# Table: Fermi velocity and density of states near the Fermi level of crystals that contain gallium

I've put the Fermi velocity and density of states near the Fermi level of 14 crystals that contain gallium into the table below. The figures come from LDA calculations run in FLEUR. Bear in mind that the structures were relaxed with a different method, PBEsol, before these runs. Just to be clear, the mean atomic masses are not computed results but are simply derived from the formulae.

| crystal | structure | mean Fermi velocity (×10⁵ m/s) | mean atomic mass (u) | DOS within 0.2 eV of the Fermi level (states/eV per atom) |
|---|---|---|---|---|
| GaIn2 | CdI2 type | 13.192 | 99.8 | 0.38 |
| Ga3Au | I4/mmm | 12.406 | 101.5 | 0.39 |
| LiGa2Ag | Heusler | 11.684 | 63.6 | 0.29 |
| Ga2Au | antifluorite | 11.154 | 112.1 | 0.31 |
| Li2GaIr | F-43m | 8.422 | 69.0 | 0.28 |
| LiGa2Ir | Heusler | 7.809 | 84.7 | 0.41 |
| Li2GaRh | F-43m | 7.733 | 46.6 | 0.33 |
| GaNi | CsCl type | 7.057 | 64.2 | 0.42 |
| SrGa2 | P6/mmm | 5.531 | 75.7 | 0.44 |
| GaN | WC type | 4.977 | 41.9 | 0.28 |
| TiGa | P4/mmm | 4.196 | 58.8 | 0.72 |
| MnGaNi2 | I4/mmm | 3.133 | 60.5 | 0.63 |
| VGaNi2 | Heusler | 2.264 | 59.5 | 0.92 |
| VGaFe2 | Heusler | 2.256 | 58.1 | 0.17 |

Of all the crystals here, GaIn2 has the highest Fermi velocity (13.192 ×10⁵ m/s) and VGaFe2 the lowest (2.256 ×10⁵ m/s). On the whole, crystals with a higher Fermi velocity also have a higher mean atomic mass, though not without exceptions. Li2GaRh goes against this: its Fermi velocity is higher than that of MnGaNi2 (7.733 ×10⁵ m/s against 3.133 ×10⁵ m/s), yet its mean atomic mass is lower (46.6 u against 60.5 u). LiGa2Ag is another exception: its Fermi velocity is higher than that of LiGa2Ir (11.684 ×10⁵ m/s against 7.809 ×10⁵ m/s), yet its mean atomic mass is lower (63.6 u against 84.7 u). LiGa2Ir and Li2GaRh have almost the same Fermi velocity (7.809 ×10⁵ m/s and 7.733 ×10⁵ m/s), but their mean atomic mass differs clearly (84.7 u against 46.6 u). The 3 crystals that contain nickel have a mean Fermi velocity of 4.151 ×10⁵ m/s, compared with 8.124 ×10⁵ m/s for the rest.